Calculations with PET-OMAD-S in UPET 0.3.1 gave the longitudinal speed of sound and Grüneisen parameter of 12 crystals that contain strontium, which are collected in the table below.

| crystal | structure | longitudinal speed of sound (km/s) | Grüneisen parameter at 300 K |
|---|---|---|---|
| Sr2ZnN2 | I4/mmm | 5.0 | 1.37 |
| BaSrNbAlO6 | F-43m | 7.1 | 1.71 |
| Sr4H4BrCl3 | I4mm | 4.3 | 1.65 |
| SrCa3F8 | Pm-3m | 6.2 | 1.84 |
| Ba3SrS4 | Pm-3m | 4.3 | 1.62 |
| BaSrF4 | P4/mmm | 4.6 | 1.81 |
| SrAg | P4/mmm | 3.0 | 1.63 |
| BaSr3Te4 | Pm-3m | 3.5 | 1.78 |
| SrPd2P2 | I4/mmm | 5.1 | 2.20 |
| SrCl2 | fluorite | 4.2 | 1.80 |
| Sr2TeS | P4/mmm | 4.3 | 1.99 |
| SrCd2P2 | P-3m1 | 4.5 | 1.33 |

Across these crystals, the longitudinal speed of sound varied without any evident pattern with respect to the Grüneisen parameter. The highest longitudinal speed of sound in the table was that of BaSrNbAlO6 (7.1 km/s), and the lowest was that of SrAg (3.0 km/s).